This section collects volume per atom and density for 10 crystals of space group Imm2. The values are results of PBE calculations carried out with VASP. The mean atomic mass listed in the table is not a calculated result. It follows directly from the chemical formula.

```
crystal   mean atomic mass (u)  volume per atom (Å³)  density (g/cm³)
Al2BN3                    17.8                  8.99              3.3
SiC                       20.0                 10.51              3.2
AlN                       20.5                 11.22              3.0
Mg8H                      21.7                 20.79              1.7
AlP                       29.0                 20.87              2.3
Si5Ge                     35.5                 20.93              2.8
In2BAs3                   77.5                 23.50              5.5
AlAs                      51.0                 23.64              3.6
Ga2InAs3                  79.8                 25.67              5.2
WCl4F2                    51.9                 32.05              2.7
```

The volume per atom and the mean atomic mass tend to rise together: a larger volume per atom usually comes with a higher mean atomic mass. Not every pair follows the rule. For AlAs the volume per atom is 23.64 Å³ and for In2BAs3 it is 23.50 Å³, yet the mean atomic mass of AlAs (51.0 u) is lower than that of In2BAs3 (77.5 u). The series AlN 11.22 Å³, AlP 20.87 Å³, AlAs 23.64 Å³ replaces one element by the next one down the same group, and the volume per atom increases with every step.